# The substitution energy and distance to the site's neighbours of point defects in crystals that contain silicon, calculated

The table gives substitution energy and distance to the site's neighbours for 9 point defects in crystals that contain silicon, calculated with PBE in the unnamed code.

\begin{tabular}{lrrrr}
\hline
crystal & crystal structure & defect & substitution energy (eV) & mean distance to neighbours (Å) \\
\hline
SiGe2Sn3N8 & Pm & V-doped, cell of 42 atoms & -2.189 & 1.8797 \\
Si5Ge4Sn & Imm2 & C-doped, cell of 50 atoms & 2.110 & 2.0946 \\
SiO2 & P6\_322 & S-doped, cell of 36 atoms & 4.257 & 2.1062 \\
SiGe7 & P-43m & C-doped, cell of 64 atoms & 2.219 & 2.1197 \\
HfSiN2O & P2\_1 & Bi-doped, cell of 30 atoms & 6.448 & 2.2021 \\
SiGe4Sn3 & Cm & Al-doped, cell of 32 atoms & 0.025 & 2.5510 \\
Si2Ge2Sn & R3m & Al-doped, cell of 30 atoms & -0.114 & 2.5653 \\
Si5Sn & P3m1 & Mg-doped, cell of 24 atoms & 1.277 & 2.6347 \\
TiTaSi4 & F222 & Zr-doped, cell of 36 atoms & 0.135 & 2.8978 \\
\hline
\end{tabular}

The substitution energy and the distance to the site's neighbours appear unrelated across this table. The energies refer to neutral defects and to exchange of atoms with the pure elements.